**Data: formation energy and mean nearest-neighbour distance of crystals that contain cobalt**

Below are formation energy and mean nearest-neighbour distance for 6 crystals that contain cobalt. The values were computed with SevenNet-l3i5, using SevenNet.

```
crystal    structure  formation energy (eV/atom)  mean nearest-neighbour distance (Å)
CoW             R-3m                       0.069                                2.625
Fe3CoNiPt       P4mm                      -0.139                                2.482
Co6NiPd         Pmm2                       0.039                                2.473
CoNi          P4/mmm                      -0.025                                2.453
MnFe5Co           Cm                      -0.042                                2.427
VCo2NiSi2     Pmn2_1                      -0.539                                2.319
```

In most cases, the larger the mean nearest-neighbour distance, the higher the formation energy. Against the tendency: mean nearest-neighbour distance 2.482 Å for Fe3CoNiPt and 2.453 Å for CoNi, formation energy -0.139 eV/atom and -0.025 eV/atom. The formation energy of Fe3CoNiPt is thus lower despite its larger mean nearest-neighbour distance. CoW has the largest mean nearest-neighbour distance in the table (2.625 Å), VCo2NiSi2 the smallest (2.319 Å).